For 9 point defects in crystals that contain oxygen, maximum atomic spin moment and gap between filled and empty levels were computed at the B1WC level with VASP, as listed below. The crystal structures had been relaxed with r2SCAN before these calculations.

```
crystal    crystal structure                      defect  max. spin moment of an atom (μB)  gap between filled and empty levels (eV)
MgO                rock salt  Au-doped, cell of 32 atoms                             0.523                                       2.0
BiVO4               I4_1/amd   W-doped, cell of 36 atoms                             0.431                                       0.0
ZrO2                  P2_1/c                      25% Lu                             0.321                                       0.0
LaAlO3                  R-3c                      25% Pb                             0.294                                       0.8
ZnAg2SiO4                 Pc  As-doped, cell of 32 atoms                             0.196                                       0.9
Sr2SnO4                 Cmce  Bi-doped, cell of 28 atoms                             0.188                                       1.0
LiTaO3                   R3c  Ni-doped, cell of 40 atoms                             0.175                                       0.6
SiO2                    Ibam  Ga-doped, cell of 54 atoms                             0.171                                       0.7
TiZnO3                   R3c  In-doped, cell of 40 atoms                             0.142                                       0.0
```

Sorting by gap between filled and empty levels gives no recognizable pattern in maximum atomic spin moment.